### Table of maximum atomic spin moment, mean nearest-neighbour distance and surface energy for films with (100) faces that contain nickel

For 12 films with (100) faces that contain nickel, the maximum atomic spin moment, mean nearest-neighbour distance and surface energy were calculated with PBEsol. The calculations were run in VASP 6.6.1, and the results are collected in the table.

| crystal | crystal structure | film | max. spin moment of an atom (μB) | mean nearest-neighbour distance (Å) | surface energy (J/m²) |
|---|---|---|---|---|---|
| MnFeNi(100) | I4mm | 3.6 Å | 3.4 | 2.37 | 3.042 |
| Mn2CoNiP2(100) | Pmn2_1 | 5.1 Å | 3.2 | 2.22 | 2.296 |
| FeCo2Ni(100) | I-4m2 | 5.2 Å | 2.9 | 2.42 | 2.863 |
| Fe2Ni3(100) | C2/m | 3.6 Å | 2.9 | 2.39 | 2.613 |
| FeCoNi(100) | I4mm | 4.9 Å | 2.8 | 2.34 | 2.760 |
| Fe3Ni2(100) | C2/m | 17.0 Å | 2.6 | 2.37 | 2.480 |
| CoNi6(100) | C2/m | 5.0 Å | 1.7 | 2.38 | 2.613 |
| Ni2Pd(100) | Immm | 3.9 Å | 0.8 | 2.40 | 2.284 |
| Ni4Pt(100) | C2/m | 10.8 Å | 0.8 | 2.42 | 2.314 |
| Tl2NiSnTe4(100) | I-42m | 12.5 Å | 0.7 | 2.74 | 0.251 |
| NiCu(100) | C2/m | 9.9 Å | 0.5 | 2.41 | 2.340 |
| CaCoNiAs2(100) | I-4m2 | 4.0 Å | 0.0 | 2.33 | 1.032 |

The largest maximum atomic spin moment in the table is found for MnFeNi(100) (3.4 μB), the smallest for CaCoNiAs2(100) (0.0 μB). In general, the maximum atomic spin moment is larger where the surface energy is higher. CoNi6(100) and Mn2CoNiP2(100) go against this. Although the surface energy of CoNi6(100) (2.613 J/m²) is higher than that of Mn2CoNiP2(100) (2.296 J/m²), a smaller maximum atomic spin moment is obtained for CoNi6(100): 1.7 μB against 3.2 μB. Likewise, NiCu(100) is found to have a higher surface energy than Ni2Pd(100) (2.340 J/m² and 2.284 J/m², respectively), yet a maximum atomic spin moment that is smaller (0.5 μB and 0.8 μB). The 5 crystals that contain iron have a mean maximum atomic spin moment of 2.9 μB, the others one of 1.1 μB. Mn2CoNiP2(100) and Ni2Pd(100) have nearly the same surface energy (2.296 J/m² and 2.284 J/m²) but clearly different maximum atomic spin moment values (3.2 μB and 0.8 μB).